Computed values of minimum optical phonon frequency, elastic constant C11, elastic constant C13 and elastic constant C12 for crystals of space group R3 that contain oxygen

The following table gives 16 crystals of space group R3 that contain oxygen together with their minimum optical phonon frequency, elastic constant C11, elastic constant C13 and elastic constant C12, as obtained from PET-OMat-S calculations run in UPET.

| crystal | min. optical phonon at Γ (cm⁻¹) | C11 (GPa) | C13 (GPa) | C12 (GPa) |
|---|---|---|---|---|
| Li2HfMoO6 | 142.33 | 198.60 | 78 | 45.57 |
| LaScBi2O6 | 76.56 | 127.72 | 43 | 92.22 |
| TiCuSn2O6 | 85.59 | 182.01 | 40 | 93.99 |
| ScAlBi2O6 | 79.27 | 229.16 | 47 | 112.20 |
| TiAlBi2O6 | 66.40 | 211.09 | 65 | 119.86 |
| TiIn3O6 | 102.42 | 240.19 | 85 | 122.46 |
| Sc2TiBiO6 | 80.90 | 225.21 | 100 | 125.54 |
| YCr2BiO6 | 103.76 | 243.57 | 109 | 126.04 |
| TiTaMn2O6 | 132.23 | 239.77 | 100 | 128.29 |
| FeNi2SbO6 | 156.34 | 293.41 | 102 | 130.33 |
| ScNi2RuO6 | 162.81 | 271.21 | 123 | 131.35 |
| AlNi2SbO6 | 181.77 | 338.26 | 107 | 131.77 |
| Sc2FeNiO6 | 187.73 | 247.03 | 96 | 148.25 |
| HfTi2MnO6 | 141.86 | 274.62 | 119 | 148.94 |
| TiFe2RuO6 | 143.41 | 282.49 | 152 | 155.80 |
| CoCuGe2O6 | 116.00 | 257.79 | 91 | 188.89 |

A higher minimum optical phonon frequency and a higher elastic constant C11 tend to go together in these crystals, even if not every crystal fits the pattern. One exception is worth pointing out: Li2HfMoO6 has a higher minimum optical phonon frequency than TiIn3O6 (142.33 cm⁻¹ against 102.42 cm⁻¹), but its elastic constant C11 is lower, 198.60 GPa compared with 240.19 GPa. Sc2FeNiO6 and TiFe2RuO6 likewise do not follow this pattern. With 187.73 cm⁻¹, Sc2FeNiO6 has a higher minimum optical phonon frequency than TiFe2RuO6, which has 143.41 cm⁻¹, but the elastic constant C11 of Sc2FeNiO6 (247.03 GPa) is lower than that of TiFe2RuO6 (282.49 GPa). Of all the crystals in the table, Sc2FeNiO6 has the highest minimum optical phonon frequency, at 187.73 cm⁻¹, and TiAlBi2O6 the lowest minimum optical phonon frequency, at 66.40 cm⁻¹. The 4 crystals that contain nickel have a mean minimum optical phonon frequency of 172.16 cm⁻¹, while the rest average 105.89 cm⁻¹. It should be kept in mind that these calculations cannot show whether each crystal can be made. Some exist only on paper.